Calculated ionisation energy and energy above the bulk of sheets that contain zirconium

This table collects the ionisation energy and energy above the bulk of 10 sheets that contain zirconium. Each value was calculated in VASP with PBE+D3(BJ).

```json
[
  {"crystal": "Zr2TiSnN4Cl4", "form": "single layer", "ionisation energy (eV)": 6.6, "energy above the bulk (J/m²)": 0.24},
  {"crystal": "ZrSnN2Cl2", "form": "2 layers", "ionisation energy (eV)": 7.0, "energy above the bulk (J/m²)": 0.26},
  {"crystal": "ZrP2H2O6", "form": "2 layers", "ionisation energy (eV)": 6.5, "energy above the bulk (J/m²)": 0.29},
  {"crystal": "ZrHfO4", "form": "2 layers", "ionisation energy (eV)": 7.8, "energy above the bulk (J/m²)": 0.36},
  {"crystal": "ZrPtSn2Se8", "form": "single layer", "ionisation energy (eV)": 5.7, "energy above the bulk (J/m²)": 0.38},
  {"crystal": "Zr2HfS6", "form": "2 layers", "ionisation energy (eV)": 6.3, "energy above the bulk (J/m²)": 0.42},
  {"crystal": "ZrHfSe2S2", "form": "2 layers", "ionisation energy (eV)": 5.7, "energy above the bulk (J/m²)": 0.43},
  {"crystal": "ZrHf2Ti2S10", "form": "single layer", "ionisation energy (eV)": 6.1, "energy above the bulk (J/m²)": 0.44},
  {"crystal": "Zr2HfSe6", "form": "2 layers", "ionisation energy (eV)": 5.5, "energy above the bulk (J/m²)": 0.46},
  {"crystal": "Zr2TiSe3S3", "form": "2 layers", "ionisation energy (eV)": 5.5, "energy above the bulk (J/m²)": 0.47}
]
```

Of all entries, Zr2TiSe3S3 shows the highest energy above the bulk and Zr2TiSnN4Cl4 the lowest, with values of 0.47 J/m² and 0.24 J/m². The table shows a tendency for the energy above the bulk to be lower in crystals whose ionisation energy is higher.

One counterexample is ZrHfO4, whose ionisation energy of 7.8 eV is higher than that of Zr2TiSnN4Cl4 (6.6 eV). Its energy above the bulk of 0.36 J/m² is nevertheless higher than the 0.24 J/m² found for Zr2TiSnN4Cl4. A mean energy above the bulk of 0.29 J/m² is found for the 3 crystals that contain tin, compared with 0.41 J/m² for the rest.